# Results for single layers: effective electron mass and minimum direct gap

In the table I have put together the effective electron mass and minimum direct gap of 15 single layers. I calculated every value myself in FLEUR at the LDA level. The crystal structures used here had already been relaxed with PBE+D3(BJ).

| crystal | electron mass (mₑ) | minimum direct gap (eV) |
|---|---|---|
| PbI2 | 0.25 | 2.8 |
| WS2 | 0.31 | 1.9 |
| SnSe2 | 0.32 | 1.0 |
| SrIF | 0.32 | 4.4 |
| HfSeS | 0.34 | 1.5 |
| SnS2 | 0.37 | 1.7 |
| PtS2 | 0.37 | 1.8 |
| HfS2 | 0.39 | 1.9 |
| CdCl2 | 0.45 | 3.7 |
| MgZnCl4 | 0.46 | 4.4 |
| CdI2 | 0.46 | 2.5 |
| MoS2 | 0.46 | 1.8 |
| ZrNCl | 0.59 | 2.1 |
| WSe2 | 0.60 | 1.7 |
| NiO2 | 1.04 | 1.4 |

At the top of the range for effective electron mass is NiO2 with 1.04 mₑ, and at the bottom is PbI2 with 0.25 mₑ. As far as this table shows, the effective electron mass does not follow the minimum direct gap in any obvious way.